Here are 8 crystals that contain phosphorus, with their mean nearest-neighbour distance, density and density of states near the Fermi level as calculated with PBEsol using VASP 6.6.1.

```
crystal,mean nearest-neighbour distance (Å),density (g/cm³),DOS within 0.2 eV of the Fermi level (states/eV per atom)
GaSb2P3 (P-6m2),2.597,4.58,0.35
Ag3Hg3P2 (Pmmm),2.540,8.00,0.38
Cs2SnPCl (P-6m2),3.098,3.68,0.49
TlSb2P3 (P-6m2),2.553,5.50,0.57
LaIrP (I4_1md),2.609,9.98,0.60
MoP2 (P6/mmm),2.473,6.46,0.61
BaNi2P2 (I4/mmm),2.440,5.95,0.72
Ni3P (Cu3Au type),2.440,8.37,0.97
```

By and large, the larger the mean nearest-neighbour distance, the lower the density of states near the Fermi level. LaIrP and Ag3Hg3P2 go against this tendency. LaIrP has the larger mean nearest-neighbour distance (2.609 Å against 2.540 Å), yet its density of states near the Fermi level is higher than that of Ag3Hg3P2: 0.60 states/eV per atom compared with 0.38 states/eV per atom. Likewise, the mean nearest-neighbour distance of Cs2SnPCl is larger than that of GaSb2P3, 3.098 Å compared with 2.597 Å, and still its density of states near the Fermi level is higher: 0.49 states/eV per atom for Cs2SnPCl, 0.35 states/eV per atom for GaSb2P3.